Below are surface energy and band gap for 10 films with (11-20) faces. Every value comes from PBE calculations done in GPAW.

| crystal | crystal structure | film | surface energy (J/m²) | band gap (eV) |
|---|---|---|---|---|
| NiPdBiSb(11-20) | P3m1 | 6.2 Å | 0.78 | 0.000 |
| BeSe(11-20) | wurtzite | 11.0 Å | 0.43 | 3.126 |
| BaCd2P2(11-20) | P-3m1 | 6.7 Å | 0.58 | 0.508 |
| GaInBi2(11-20) | R-3m | 4.3 Å | 0.29 | 0.000 |
| SiC(11-20) | P3m1 | 4.6 Å | 2.46 | 0.000 |
| CdHgSeS(11-20) | P3m1 | 4.3 Å | 0.22 | 1.933 |
| IrSn(11-20) | NiAs type | 8.1 Å | 1.40 | 0.000 |
| ZnTe(11-20) | wurtzite | 4.4 Å | 0.17 | 2.695 |
| Li4Mg2GaAu(11-20) | R3m | 4.6 Å | 0.67 | 0.000 |
| Si2GeC(11-20) | R3m | 3.6 Å | 0.77 | 0.879 |

Range of surface energy: from 0.17 J/m² for ZnTe(11-20) up to 2.46 J/m² for SiC(11-20). Sorting by band gap roughly reverses the order by surface energy, with a larger band gap usually meaning a lower surface energy. An exception is Si2GeC(11-20) against GaInBi2(11-20). Its band gap is larger (0.879 eV against 0.000 eV), yet its surface energy is higher (0.77 J/m² against 0.29 J/m²).